# Calculated linear thermal expansion coefficient at 300 K, entropy at 298 K and band gap of crystals that contain antimony

Below are 6 crystals that contain antimony with their linear thermal expansion coefficient at 300 K, entropy at 298 K and band gap. Each value was computed in VASP at the PBEsol level.

```json
[
  {"crystal": "Al2InSb3 (Imm2)", "linear thermal expansion at 300 K (×10⁻⁶/K)": 4.3, "entropy at 298 K (J/(K·mol of atoms))": 37.01, "band gap (eV)": 0.799},
  {"crystal": "BSb (zinc blende)", "linear thermal expansion at 300 K (×10⁻⁶/K)": 4.5, "entropy at 298 K (J/(K·mol of atoms))": 20.86, "band gap (eV)": 0.652},
  {"crystal": "Ga3SbP2 (I-4m2)", "linear thermal expansion at 300 K (×10⁻⁶/K)": 5.8, "entropy at 298 K (J/(K·mol of atoms))": 30.68, "band gap (eV)": 0.436},
  {"crystal": "PdSb (NiAs type)", "linear thermal expansion at 300 K (×10⁻⁶/K)": 11.5, "entropy at 298 K (J/(K·mol of atoms))": 42.08, "band gap (eV)": 0.000},
  {"crystal": "Ga2SbAs (R3m)", "linear thermal expansion at 300 K (×10⁻⁶/K)": 7.1, "entropy at 298 K (J/(K·mol of atoms))": 35.99, "band gap (eV)": 0.000},
  {"crystal": "In3Sb2P (Imm2)", "linear thermal expansion at 300 K (×10⁻⁶/K)": 5.1, "entropy at 298 K (J/(K·mol of atoms))": 40.61, "band gap (eV)": 0.000}
]
```

In most cases, where the band gap is larger, the linear thermal expansion coefficient at 300 K is smaller. Compare Ga3SbP2 and In3Sb2P. Ga3SbP2 has the larger band gap, 0.436 eV against 0.000 eV. Its linear thermal expansion coefficient at 300 K, 5.8 ×10⁻⁶/K, is still larger than the 5.1 ×10⁻⁶/K of In3Sb2P.